Calculated lattice parameter a, formation energy and elastic constant C12 for crystals of the CsCl type

Here we collect 8 crystals of the CsCl type. For each, the lattice parameter a, formation energy and elastic constant C12 were calculated with PET-MAD-S 1.6, using UPET.

```
crystal  a (Å)  formation energy (eV/atom)  C12 (GPa)
LaZn      3.74                      −0.317         37
ZrRh      3.30                      −0.810        152
ScCd      3.53                      −0.331         53
MgRh      3.09                      −0.484         76
NaBr      3.69                      −1.751         −1
MgAg      3.30                      −0.220         58
LaHg      3.90                      −0.557         46
YCu       3.46                      −0.231         47
```

In this table, the lattice parameter a and the formation energy show no clear relation to each other. The highest formation energy in the table belongs to MgAg (−0.220 eV/atom). The lowest formation energy belongs to NaBr (−1.751 eV/atom).